**Crystals of space group P-42m that contain tellurium compared by lattice parameter a, density and band gap**

Here we turn to 10 crystals of space group P-42m that contain tellurium. Their lattice parameter a, density and band gap, as calculated with PBEsol in VASP 6.6.1, are listed in the table that follows. These calculations do not show whether each crystal here can be made, and a few of them exist only on paper.

| crystal | a (Å) | density (g/cm³) | band gap (eV) |
|---|---|---|---|
| Mg2ZnCdTe4 | 6.3585 | 4.8 | 1.481 |
| Zn4TeSeS2 | 5.6118 | 5.0 | 1.072 |
| TaNbCu6Te8 | 5.8619 | 6.9 | 0.941 |
| Zn4Te2SeS | 5.7966 | 5.4 | 0.907 |
| Cd4Te2SeS | 6.2363 | 5.6 | 0.419 |
| Zn2CdHgTe4 | 6.2633 | 6.4 | 0.407 |
| Ga5CuTe8 | 5.8815 | 5.8 | 0.185 |
| SiGeSn2Te8 | 6.7453 | 6.0 | 0.000 |
| ZnCdHg2Te4 | 6.4018 | 6.9 | 0.000 |
| Hg4Te2SeS | 6.2751 | 7.9 | 0.000 |

Consider Zn4Te2SeS 0.907 eV, Cd4Te2SeS 0.419 eV, Hg4Te2SeS 0.000 eV. Here one element moves down its group of the periodic table, and the band gap drops steadily from one member to the next. The table suggests that the density generally runs against the band gap: crystals whose band gap is larger mostly have a density that is lower.

The tendency does not hold for TaNbCu6Te8 and Ga5CuTe8. With a larger band gap (0.941 eV against 0.185 eV), TaNbCu6Te8 still has a higher density (6.9 g/cm³ against 5.8 g/cm³). The 3 crystals that contain mercury have a mean band gap of 0.136 eV, while the remaining ones average 0.715 eV.